Calculations with PBE in VASP supplied the formation energy, maximum atomic spin moment and volume per atom for the 8 crystals that contain platinum listed here. Unlike the other columns, the mean atomic mass was not calculated but derived from each formula.

```
crystal     structure  formation energy (eV/atom)  max. spin moment of an atom (μB)  mean atomic mass (u)  volume per atom (Å³)
Co4Ni8PdPt       P2/m                        0.05                              1.81                  71.9                  11.7
Co3Pt3C         Fd-3m                        0.26                              1.88                 110.6                  12.5
CoPt             C2/m                       -0.06                              1.91                 127.0                  13.5
Fe3Co2Pt       P4/mmm                       -0.09                              2.86                  80.1                  12.3
MnPtP           P-62m                       -0.36                              3.25                  93.7                  14.3
MnPtGe          P-62m                       -0.29                              3.46                 107.5                  15.5
MnFeNi3Pt3      P-4m2                       -0.24                              3.65                 109.0                  13.3
MnCoNi3Pt3      P-4m2                       -0.17                              3.65                 109.4                  13.2
```

Broadly speaking, maximum atomic spin moment and formation energy move in opposite directions in this table. One departure from the rule concerns MnCoNi3Pt3 and MnPtP. Although MnCoNi3Pt3 has the larger maximum atomic spin moment (3.65 μB, compared with 3.25 μB), its formation energy of -0.17 eV/atom is higher than the -0.36 eV/atom of MnPtP. Those 4 crystals that contain manganese average 3.50 μB in maximum atomic spin moment, while the remaining ones average 2.11 μB.